The table below lists the maximum atomic spin moments of 7 crystals that contain nickel, as I calculated them with MS0 in VASP 6.6.1. I had relaxed the crystal structures with PBEsol before these calculations. I did not calculate the mean atomic mass. It follows directly from the formula of each crystal.

```
crystal	structure	mean atomic mass (u)	max. spin moment of an atom (μB)
MnGaNi2	I4/mmm	60.51	3.565
CoNi	P4/mmm	58.81	1.901
CoNi7	Fm-3m	58.72	1.834
Co7Ni	Fm-3m	58.90	1.774
Co4Ni	C2/m	58.89	1.745
NiO	R-3m	37.35	1.600
AlNi7	I4/mmm	54.73	0.828
```

Of the crystals listed, MnGaNi2 has the largest maximum atomic spin moment (3.565 μB) and AlNi7 the smallest maximum atomic spin moment (0.828 μB). Crystals with a higher mean atomic mass mostly have a larger maximum atomic spin moment as well. I note Co7Ni and CoNi as one departure from the rule. The mean atomic mass of Co7Ni (58.90 u) is higher than that of CoNi (58.81 u), and still its maximum atomic spin moment, 1.774 μB, is smaller than 1.901 μB. The same break occurs between Co4Ni and CoNi7, too. In my data Co4Ni has a mean atomic mass of 58.89 u and CoNi7 one of 58.72 u, so the mean atomic mass of Co4Ni is higher. Even so, the maximum atomic spin moment of Co4Ni comes out at 1.745 μB, which is smaller than the 1.834 μB of CoNi7.